# The density of states near the Fermi level, mean nearest-neighbour distance and surface energy of films that contain nitrogen

The table below holds the density of states near the Fermi level, mean nearest-neighbour distance and surface energy of 12 films that contain nitrogen, obtained from PBEsol calculations performed in the unnamed code.

| crystal | crystal structure | film | DOS within 0.2 eV of the Fermi level (states/eV per atom) | mean nearest-neighbour distance (Å) | surface energy (J/m²) |
|---|---|---|---|---|---|
| ScN(001) | rock salt | 8.9 Å | 0.018 | 2.171 | 1.35 |
| InN(110) | rock salt | 6.6 Å | 0.186 | 2.211 | 1.62 |
| YZrN2(11-20) | R-3m | 13.2 Å | 0.295 | 2.239 | 2.63 |
| HfTi2CN2(010) | Imm2 | 4.3 Å | 0.447 | 2.080 | 1.77 |
| NbN(11-20) | WC type | 10.3 Å | 0.468 | 2.153 | 3.21 |
| Hf2Ti2NbN5(010) | Imm2 | 4.4 Å | 0.543 | 2.125 | 1.58 |
| Ta2CN(100) | Imm2 | 6.0 Å | 0.639 | 2.094 | 3.17 |
| ZrNbN2(11-20) | P-6m2 | 7.6 Å | 0.658 | 2.116 | 2.73 |
| Zr4CN3(010) | C2/m | 6.4 Å | 0.670 | 2.145 | 2.88 |
| Ti3Cr2N5(100) | C2/m | 4.3 Å | 0.688 | 1.878 | 2.83 |
| HfVN2(11-20) | P-6m2 | 5.9 Å | 0.711 | 1.988 | 2.38 |
| RuWN(100) | P4/nmm | 5.6 Å | 0.905 | 2.038 | 2.60 |

Among these crystals, the mean nearest-neighbour distance of YZrN2(11-20) is largest, at 2.239 Å. That of Ti3Cr2N5(100) is smallest, at 1.878 Å. Crystals with a higher density of states near the Fermi level tend to have a smaller mean nearest-neighbour distance. Zr4CN3(010) departs from this trend: its density of states near the Fermi level of 0.670 states/eV per atom exceeds the 0.447 states/eV per atom of HfTi2CN2(010), yet its mean nearest-neighbour distance of 2.145 Å is larger than the 2.080 Å of HfTi2CN2(010). Likewise, YZrN2(11-20) combines a higher density of states near the Fermi level than ScN(001) (0.295 states/eV per atom vs. 0.018 states/eV per atom) with a larger mean nearest-neighbour distance (2.239 Å vs. 2.171 Å).